Calculated distance to the site's neighbours and change in volume per atom of lead-doped crystals

Table entries give the distance to the site's neighbours and change in volume per atom for 10 lead-doped crystals. These values come from PBE calculations carried out in VASP 6.6.1.

| crystal | crystal structure | defect | mean distance to neighbours (Å) | change in volume (%) |
|---|---|---|---|---|
| HfAl3 | I4/mmm | Pb-doped, cell of 36 atoms | 3.00 | 1.8 |
| InP | I-4m2 | Pb-doped, −0.5% biaxial strain in the (001) plane, cell of 32 atoms | 2.72 | 1.2 |
| ZnGa2S4 | I-4 | Pb-doped, cell of 35 atoms | 2.67 | 2.1 |
| GaIn5As4P2 | Pm | Pb-doped, cell of 24 atoms | 2.76 | 1.9 |
| Ga2InBP4 | P3m1 | Pb-doped, cell of 32 atoms | 2.60 | 0.9 |
| Sc3In2N5 | C2/m | Pb-doped, cell of 30 atoms | 2.42 | 2.8 |
| In | bcc | Pb-doped, cell of 32 atoms | 3.37 | 0.7 |
| GaInP2 | R3m | Pb-doped, −1% biaxial strain in the (0001) plane, cell of 32 atoms | 2.66 | 1.1 |
| Ta2Ag2Te3S3 | Amm2 | Pb-doped, cell of 30 atoms | 2.82 | 2.9 |
| InAlSb2 | R3m | Pb-doped, cell of 28 atoms | 2.96 | 1.8 |

In this table, the change in volume per atom and the distance to the site's neighbours show no clear relation.